Below are ionisation energy, minimum direct gap and electron affinity for 12 films with (100) faces. The values were computed with revTPSS, using VASP. Structures: relaxed with r2SCAN prior to these calculations.

```
crystal	crystal structure	film	ionisation energy (eV)	minimum direct gap (eV)	electron affinity (eV)
AlGa2Sb2As(100)	Imm2	8.6 Å	4.699	0.56	4.14
Pb5SeS4(100)	C2/m	6.2 Å	4.670	0.87	3.89
GaIn2SbAs2(100)	Imm2	8.6 Å	4.878	1.07	3.81
CdHgS2(100)	Pmn2_1	12.7 Å	5.728	1.25	4.48
SnO2(100)	rutile	12.1 Å	8.029	1.69	6.34
Cd2SeS(100)	Pmn2_1	6.4 Å	5.766	1.80	3.97
BPS4(100)	I-4	13.2 Å	5.643	2.48	3.32
ZrO2(100)	P4_2/nmc	9.0 Å	5.076	3.22	1.91
YOF(100)	P4/nmm	9.5 Å	4.814	4.35	1.00
CsCSN(100)	Pnma	15.9 Å	5.568	4.59	1.02
SiO2(100)	rutile	8.4 Å	8.654	4.99	3.66
HfSiO4(100)	P-42_1m	4.5 Å	8.150	5.39	2.96
```

HfSiO4(100) has the largest minimum direct gap in the table (5.39 eV), AlGa2Sb2As(100) the smallest (0.56 eV). As a tendency, electron affinity is smaller in crystals whose minimum direct gap is larger. SnO2(100) and Pb5SeS4(100) depart from this. The minimum direct gap of SnO2(100) is larger (1.69 eV against 0.87 eV), but its electron affinity is larger (6.34 eV against 3.89 eV).